### Volume per atom, Poisson's ratio, transverse speed of sound and maximum zone-centre phonon frequency without LO shift of crystals of space group R-3m

This entry collects volume per atom, Poisson's ratio, transverse speed of sound and maximum zone-centre phonon frequency without LO shift for 8 crystals of space group R-3m. None of the values is measured: I calculated all of them in UPET with PET-OMat-S.

```
crystal,volume per atom (Å³),Poisson's ratio,transverse speed of sound (km/s),"max. phonon at Γ, no LO shift (cm⁻¹)"
VAlC2,9.274,0.221,5.882,768.62
TaNb3C4,11.380,0.268,4.162,637.80
AlFeAu2O4,11.657,0.271,2.818,696.39
AlNiCu2,12.307,0.331,2.706,332.78
NiPdGe4,17.172,0.377,1.851,201.12
ZnSnS2,20.622,0.391,1.759,241.71
NaInS2,21.611,0.256,2.648,271.41
NiSnTe2,24.319,0.330,1.756,166.78
```

On the whole, the Poisson's ratio is lower where the transverse speed of sound is higher. The tendency does not hold for AlFeAu2O4 and NaInS2: with 2.818 km/s the transverse speed of sound of AlFeAu2O4 is higher than the 2.648 km/s of NaInS2, while the Poisson's ratio of AlFeAu2O4, 0.271, is higher than that of NaInS2, 0.256. NiPdGe4 and NiSnTe2 depart from the tendency as well. Although NiPdGe4 has the higher transverse speed of sound of the two (1.851 km/s versus 1.756 km/s), its Poisson's ratio (0.377) is higher than that of NiSnTe2 (0.330). The Poisson's ratio ranges from 0.221 for VAlC2 to 0.391 for ZnSnS2.